All 8 crystals of two elements in the table were run with MACE-MPA-0 in MACE 0.3.16, and the columns give longitudinal speed of sound and elastic constant C33.

```json
[
  {"crystal": "MgAg", "structure": "R-3m", "longitudinal speed of sound (km/s)": 3.85, "C33 (GPa)": 108.7},
  {"crystal": "V4Pd5", "structure": "I4/mmm", "longitudinal speed of sound (km/s)": 5.04, "C33 (GPa)": 176.8},
  {"crystal": "MoPb2", "structure": "P6_422", "longitudinal speed of sound (km/s)": 3.00, "C33 (GPa)": 167.0},
  {"crystal": "NbO2", "structure": "rutile", "longitudinal speed of sound (km/s)": 7.60, "C33 (GPa)": 292.5},
  {"crystal": "ZrN", "structure": "NiAs type", "longitudinal speed of sound (km/s)": 7.58, "C33 (GPa)": 474.0},
  {"crystal": "CoCu3", "structure": "R-3m", "longitudinal speed of sound (km/s)": 4.90, "C33 (GPa)": 247.0},
  {"crystal": "Ta2B", "structure": "CdI2 type", "longitudinal speed of sound (km/s)": 5.16, "C33 (GPa)": 393.0},
  {"crystal": "MoSn2", "structure": "I4/mmm", "longitudinal speed of sound (km/s)": 4.08, "C33 (GPa)": 143.7}
]
```

The highest longitudinal speed of sound in the table belongs to NbO2 at 7.60 km/s, and the lowest to MoPb2 at 3.00 km/s. Mostly, the crystals with a higher longitudinal speed of sound also show a higher elastic constant C33. MgAg goes against this: its longitudinal speed of sound is higher than that of MoPb2 (3.85 km/s against 3.00 km/s), yet its elastic constant C33 is lower, 108.7 GPa against 167.0 GPa.